## Computed birefringence and density for a set of crystals that contain cadmium

The following table gives 15 crystals that contain cadmium together with their birefringence and density, as obtained from PBEsol calculations run in the unnamed code.

| crystal | structure | birefringence, extraordinary less ordinary index | density (g/cm³) |
|---|---|---|---|
| Ga2CdO4 | spinel | 0.0000 | 6.555 |
| Y2CdS4 | spinel | 0.0000 | 4.029 |
| CsCdF3 | cubic perovskite | 0.0000 | 5.653 |
| CdSiO3 | R-3 | 0.1397 | 6.048 |
| CdS | zinc blende | 0.0000 | 4.856 |
| MgBe4CdTe6 | P3 | 0.0399 | 5.074 |
| Cd2SiGeN4 | I-4 | -0.0473 | 6.430 |
| CdRh2O4 | spinel | 0.0000 | 7.562 |
| Na6CdCl8 | Fm-3m | 0.0000 | 2.523 |
| CsCdBr3 | P6_3/mmc | 0.0482 | 4.780 |
| LiCdAgSiS4 | I-4 | -0.0493 | 3.830 |
| Be5CdTe6 | P31m | 0.0229 | 5.390 |
| Cd2SiO4 | I4/mmm | -0.0394 | 7.213 |
| BeCd3S4 | I-42m | -0.0238 | 4.585 |
| Ba4CdO5 | I4/m | -0.0182 | 6.484 |

In this table the birefringence and the density show no clear relation to each other. Of all the crystals in the table, CdSiO3 has the highest birefringence, at 0.1397, and LiCdAgSiS4 the lowest birefringence, at -0.0493. Calculations of this kind do not tell us whether all of these crystals can actually be made, and some of them exist only on paper.